Crystals that contain chlorine and their volume per atom and formation energy

Below you will find 9 crystals that contain chlorine. Their volume per atom and formation energy were computed with r2SCAN in VASP.

| crystal | volume per atom (Å³) | formation energy (eV/atom) |
|---|---|---|
| CaCl2 (Pbcn) | 27.8 | -2.7205 |
| Cs2ScTlCl6 (P4/mmm) | 33.6 | -2.0009 |
| K3SiCl7 (P4/mbm) | 26.9 | -1.7706 |
| K2SnCl6 (P4/mnc) | 27.9 | -1.7051 |
| RbKInCuCl6 (F-43m) | 25.5 | -1.5764 |
| CsGeCl3 (P2_1/m) | 34.4 | -1.5236 |
| TiSnCl6 (Fm-3m) | 33.9 | -1.4345 |
| NaHgCl3 (cubic perovskite) | 29.0 | -1.0841 |
| Cu2H3ClO3 (P2_1/m) | 10.8 | -0.9215 |

Knowing the formation energy of one of these crystals tells you little about its volume per atom. The volume per atom ranges from 10.8 Å³ for Cu2H3ClO3 up to 34.4 Å³ for CsGeCl3.